Each row gives band gap and effective electron mass for one of 7 crystals of space group P3m1. The numbers were calculated with r2SCAN, using GPAW. The crystal structures were relaxed beforehand with PBE.

```
crystal     band gap (eV)  electron mass (mₑ)
Zr3Si5C8            1.039                0.89
YScInN3             1.599                0.50
BaSrSnPbO6          2.088                0.47
YScGaN3             1.245                0.39
YScBN3              0.529                0.33
Ga3In3AsP5          0.481                0.09
Al2GaSb2As          0.467                0.07
```

On the whole, the effective electron mass is larger in crystals whose band gap is larger. The tendency does not hold for BaSrSnPbO6 compared with Zr3Si5C8. BaSrSnPbO6 has the larger band gap, 2.088 eV against 1.039 eV. Its effective electron mass of 0.47 mₑ is still smaller than the 0.89 mₑ of Zr3Si5C8.